Crystals of space group P6_3/mcm that contain silicon and their calculated lattice parameter c and volume per atom

GPAW calculations at the PBEsol level were carried out for 11 crystals of space group P6_3/mcm that contain silicon, and the resulting lattice parameter c and volume per atom are tabulated below.

```
crystal    c (Å)  volume per atom (Å³)
Y5Si3       6.28                23.833
Hf5Si3      5.45                18.104
Zr3W2Si3    5.23                16.648
Hf3Ti2Si3   5.22                16.670
Nb5Si3      5.22                15.922
Hf3W2Si3    5.20                16.331
Nb3W2Si3    5.13                15.257
Ti5Si3C     5.11                13.507
Ti3W2Si3    5.10                14.932
Ti5Si3      5.07                15.060
Mn5Si3      4.54                10.975
```

Crystals with a larger volume per atom tend to have a larger lattice parameter c as well. This tendency is not followed by Ti5Si3 and Ti5Si3C. Although Ti5Si3 has the larger volume per atom (15.060 Å³ against 13.507 Å³), its lattice parameter c is smaller (5.07 Å against 5.11 Å). The volume per atom ranges from 10.975 Å³ for Mn5Si3 to 23.833 Å³ for Y5Si3. The series Ti3W2Si3 14.932 Å³, Zr3W2Si3 16.648 Å³, Hf3W2Si3 16.331 Å³ differs only in one element, taken successively further down its group. No steady trend in the volume per atom is seen.